For 7 crystals of space group P6/mmm, the degree of spin polarisation near the Fermi level, formation energy and maximum atomic spin moment were calculated with PBE using GPAW, and the results are collected in the following table.

| crystal | degree of spin polarisation (%) | formation energy (eV/atom) | max. spin moment of an atom (μB) |
|---|---|---|---|
| FeSn | 16.8 | -0.01 | 1.95 |
| ZnCo | 37.4 | 0.09 | 1.38 |
| FeSi | 61.2 | -0.30 | 1.22 |
| CaNi5 | 56.3 | -0.11 | 0.54 |
| LaNi5 | 36.6 | -0.28 | 0.38 |
| LaRu3Sn2 | 16.1 | -0.15 | 0.33 |
| ScCo3P2 | 10.2 | -0.76 | 0.04 |

A tendency can be seen for the maximum atomic spin moment to be larger in crystals whose formation energy is higher. For LaRu3Sn2 and FeSi the tendency does not hold. With -0.15 eV/atom, the formation energy of LaRu3Sn2 is higher than the -0.30 eV/atom of FeSi, yet its maximum atomic spin moment, 0.33 μB, is smaller than 1.22 μB.